**Computed product of resistivity and mean free path, minimum optical phonon frequency, maximum zone-centre phonon frequency without LO shift and bulk modulus for a set of crystals of space group Pmm2**

The product of resistivity and mean free path, minimum optical phonon frequency, maximum zone-centre phonon frequency without LO shift and bulk modulus given below for 6 crystals of space group Pmm2 were obtained from PBEsol calculations performed with the unnamed code.

| crystal | resistivity × mean free path (×10⁻¹⁶ Ω m²) | min. optical phonon at Γ (cm⁻¹) | max. phonon at Γ, no LO shift (cm⁻¹) | bulk modulus (GPa) |
|---|---|---|---|---|
| AlCuRh2 | 9.3 | 111.56 | 333.14 | 214.06 |
| PtIrW2 | 10.4 | 105.15 | 192.27 | 346.72 |
| PtRuW2 | 8.3 | 91.79 | 202.18 | 328.19 |
| PtRhMo2 | 8.6 | 121.29 | 229.54 | 302.47 |
| Ta2SiC | 13.4 | 108.50 | 608.64 | 209.73 |
| TaWCN | 59.3 | 172.67 | 686.22 | 383.08 |

The values of minimum optical phonon frequency span the interval between 91.79 cm⁻¹, for PtRuW2, and 172.67 cm⁻¹, for TaWCN. As a rule, though not in every case, the maximum zone-centre phonon frequency without LO shift is higher for crystals whose minimum optical phonon frequency is higher. The trend does not hold for PtRhMo2 and Ta2SiC. The minimum optical phonon frequency is higher for PtRhMo2 (121.29 cm⁻¹) than for Ta2SiC (108.50 cm⁻¹), but the maximum zone-centre phonon frequency without LO shift of PtRhMo2, 229.54 cm⁻¹, is lower than the 608.64 cm⁻¹ of Ta2SiC. Of the crystals listed, 3 contain platinum. Their minimum optical phonon frequency averages 106.08 cm⁻¹, whereas the remaining crystals average 130.91 cm⁻¹.